The following table gives the linear thermal expansion coefficient at 300 K and elastic constant C44 for 6 crystals of space group P-4m2 that contain nitrogen. The values are results of PBEsol calculations run in VASP.

| crystal | linear thermal expansion at 300 K (×10⁻⁶/K) | C44 (GPa) |
|---|---|---|
| GaAl3N4 | 3.28 | 171.4 |
| AlBN2 | 3.32 | 212.9 |
| GaAlN2 | 3.42 | 163.2 |
| Y3GaN4 | 3.43 | 45.3 |
| GaIn3N4 | 4.04 | 88.9 |
| InBN2 | 5.49 | 118.5 |

The largest linear thermal expansion coefficient at 300 K in the table belongs to InBN2 (5.49 ×10⁻⁶/K), whereas the smallest linear thermal expansion coefficient at 300 K is found for GaAl3N4 (3.28 ×10⁻⁶/K). The elastic constant C44 and the linear thermal expansion coefficient at 300 K show a broad tendency to run in opposite directions. Crystals with a higher elastic constant C44 mostly have a smaller linear thermal expansion coefficient at 300 K. Against this tendency, InBN2 has a higher elastic constant C44 than Y3GaN4 (118.5 GPa and 45.3 GPa) but a larger linear thermal expansion coefficient at 300 K (5.49 ×10⁻⁶/K and 3.43 ×10⁻⁶/K).